Given: the band gaps of 11 crystals that contain indium, as calculated with HSE12s in VASP. The geometries come from an earlier relaxation with another method, r2SCAN. Only the mean atomic mass is taken from the formula. The calculations do not supply it.

```
crystal	band gap (eV)	mean atomic mass (u)
In3Tl5Te4 (P3m1)	0.00	156.4
In2Te (CdI2 type)	0.00	119.1
InSb (zinc blende)	0.35	118.3
InSb (C2/m)	0.00	118.3
InSb (Cmcm)	0.00	118.3
InCu5Sn2 (Pmm2)	0.00	83.7
ZnIn4P4S (R3m)	1.41	68.1
InN (wurtzite)	0.82	64.4
CuInS2 (P-4m2)	1.35	60.6
La2AlInO6 (R-3)	6.21	51.6
AlGaIn2N4 (P3m1)	1.67	47.8
```

Where the mean atomic mass is higher, the band gap tends to be smaller. InSb (zinc blende) breaks this tendency: its mean atomic mass is higher than that of InCu5Sn2 (118.3 u against 83.7 u), yet its band gap is larger (0.35 eV against 0.00 eV).